# Distance to the site's neighbours and change in volume per atom of point defects in crystals that contain tellurium

Calculations with PET-OMat-S+D3(BJ) in UPET gave the distance to the site's neighbours and change in volume per atom of the 9 point defects in crystals that contain tellurium listed here.

| crystal | crystal structure | defect | mean distance to neighbours (Å) | change in volume (%) |
|---|---|---|---|---|
| Mg4Te2SeS | Amm2 | N-doped, cell of 32 atoms | 2.0421 | −3.2 |
| Zn3TeSeS | P3m1 | P-doped, cell of 24 atoms | 2.2848 | −1.1 |
| MgTe | wurtzite | 6.25% Be | 2.4759 | −2.5 |
| Zn2CdTe3 | P3m1 | 16.7% As | 2.5510 | −4.0 |
| Cd4Te3S | Pmm2 | Al-doped, cell of 32 atoms | 2.6390 | −0.7 |
| Ga4TeSeS2 | P3m1 | Sb-doped, cell of 32 atoms | 2.6405 | −0.6 |
| WMoTeSe3 | P3m1 | 16.7% In | 2.6982 | 2.0 |
| Mo2TeS3 | P3m1 | Bi-doped, cell of 24 atoms | 2.9024 | 0.3 |
| Bi3Te2Se | P3m1 | Cl-doped, cell of 36 atoms | 2.9707 | 0.4 |

A larger change in volume per atom generally went together with a larger distance to the site's neighbours. P-doped Zn3TeSeS was an exception when compared with Zn2CdTe3 with 16.7% As. Its change in volume per atom was larger, −1.1 % against −4.0 %, and yet its distance to the site's neighbours was smaller, 2.2848 Å against 2.5510 Å.